This table holds the Debye temperature, Poisson's ratio and maximum zone-centre phonon frequency without LO shift that I calculated for 12 crystals of two elements. The calculations were done with PBEsol in GPAW.

```json
[
  {"crystal": "Li3As", "structure": "Fm-3m", "elastic Debye temperature (K)": 469.9, "Poisson's ratio": 0.1758, "max. phonon at Γ, no LO shift (cm⁻¹)": 384},
  {"crystal": "BaSn2", "structure": "P-3m1", "elastic Debye temperature (K)": 183.1, "Poisson's ratio": 0.2725, "max. phonon at Γ, no LO shift (cm⁻¹)": 153},
  {"crystal": "AlSb", "structure": "zinc blende", "elastic Debye temperature (K)": 282.1, "Poisson's ratio": 0.2726, "max. phonon at Γ, no LO shift (cm⁻¹)": 312},
  {"crystal": "InP", "structure": "wurtzite", "elastic Debye temperature (K)": 293.5, "Poisson's ratio": 0.2949, "max. phonon at Γ, no LO shift (cm⁻¹)": 329},
  {"crystal": "TaW3", "structure": "Cmmm", "elastic Debye temperature (K)": 349.3, "Poisson's ratio": 0.3030, "max. phonon at Γ, no LO shift (cm⁻¹)": 213},
  {"crystal": "YB6", "structure": "Pm-3m", "elastic Debye temperature (K)": 719.5, "Poisson's ratio": 0.3043, "max. phonon at Γ, no LO shift (cm⁻¹)": 1370},
  {"crystal": "ZnS", "structure": "wurtzite", "elastic Debye temperature (K)": 353.5, "Poisson's ratio": 0.3114, "max. phonon at Γ, no LO shift (cm⁻¹)": 337},
  {"crystal": "CoSi2", "structure": "fluorite", "elastic Debye temperature (K)": 539.1, "Poisson's ratio": 0.3366, "max. phonon at Γ, no LO shift (cm⁻¹)": 345},
  {"crystal": "HgS", "structure": "zinc blende", "elastic Debye temperature (K)": 162.1, "Poisson's ratio": 0.3831, "max. phonon at Γ, no LO shift (cm⁻¹)": 176},
  {"crystal": "HfO2", "structure": "I4_1/amd", "elastic Debye temperature (K)": 334.5, "Poisson's ratio": 0.3862, "max. phonon at Γ, no LO shift (cm⁻¹)": 660},
  {"crystal": "Al2Cd", "structure": "Immm", "elastic Debye temperature (K)": 221.3, "Poisson's ratio": 0.3990, "max. phonon at Γ, no LO shift (cm⁻¹)": 245},
  {"crystal": "CrAu3", "structure": "Cu3Au type", "elastic Debye temperature (K)": 184.7, "Poisson's ratio": 0.4126, "max. phonon at Γ, no LO shift (cm⁻¹)": 191}
]
```

I find the highest maximum zone-centre phonon frequency without LO shift for YB6 (1370 cm⁻¹) and the lowest for BaSn2 (153 cm⁻¹). The maximum zone-centre phonon frequency without LO shift and the Debye temperature tend to rise together: a higher maximum zone-centre phonon frequency without LO shift usually comes with a higher Debye temperature. An exception is AlSb: its maximum zone-centre phonon frequency without LO shift (312 cm⁻¹) is higher than that of TaW3 (213 cm⁻¹), yet its Debye temperature (282.1 K) is lower than that of TaW3 (349.3 K). Comparing HfO2 with ZnS gives another exception. HfO2 has the higher maximum zone-centre phonon frequency without LO shift, 660 cm⁻¹ compared with 337 cm⁻¹. Its Debye temperature, however, is lower, with 334.5 K for HfO2 and 353.5 K for ZnS.